The table holds calculated minimum direct gaps. It covers 10 crystals of two elements. The method is r2SCAN+rVV10, and the program is VASP. The structures used here come from an earlier relaxation with PBEsol. The column of mean atomic mass comes from the chemical formula alone.

| crystal | mean atomic mass (u) | minimum direct gap (eV) |
|---|---|---|
| CdF2 (fluorite) | 50 | 4.2 |
| Bi2O3 (R-3c) | 93 | 2.9 |
| Cr2O3 (R-3c) | 30 | 2.5 |
| TiO2 (P4_2/mnm) | 27 | 2.2 |
| YbH2 (Pnma) | 58 | 4.4 |
| Al2Fe (I4/mmm) | 37 | 0.7 |
| ZnTe (zinc blende) | 96 | 1.9 |
| RbO (P-62m) | 51 | 2.5 |
| CsI3 (Pnma) | 128 | 2.2 |
| Si5Ge2 (R3m) | 41 | 1.3 |

The minimum direct gap ranges from 0.7 eV for Al2Fe to 4.4 eV for YbH2. The minimum direct gaps and the mean atomic masses in this table are not clearly related.